For each of 8 sheets that contain selenium, the table gives the layer spacing, energy above the bulk and minimum direct gap as calculated with vdW-DF-cx in SIESTA 5.4.2.

| crystal | form | layer spacing (Å) | energy above the bulk (J/m²) | minimum direct gap (eV) |
|---|---|---|---|---|
| GaInSe2 | 2 layers | 8.1969 | 0.254 | 1.077 |
| MgIn2Se4 | 2 layers | 13.2952 | 0.288 | 0.488 |
| In4TeSeS2 | 2 layers | 8.4880 | 0.292 | 1.158 |
| InSe | 3 layers | 8.3325 | 0.299 | 0.816 |
| PtSnSe3S | 2 layers | 5.5738 | 0.411 | 1.083 |
| MoTeSe | 2 layers | 6.5269 | 0.448 | 1.291 |
| WSeS | 3 layers | 6.3354 | 0.462 | 0.697 |
| Ge2SeS | 3 layers | 5.3601 | 0.597 | 1.110 |

The values of layer spacing span the interval between Ge2SeS, with 5.3601 Å, and MgIn2Se4, with 13.2952 Å. Crystals with a larger layer spacing tend to have a lower energy above the bulk. One departure from the tendency involves In4TeSeS2 and GaInSe2. Although In4TeSeS2 has the larger layer spacing of the two, at 8.4880 Å against 8.1969 Å, its energy above the bulk of 0.292 J/m² is higher than the 0.254 J/m² of GaInSe2. For the 4 crystals that contain indium, the layer spacing averages 9.5781 Å. The remaining entries average 5.9490 Å.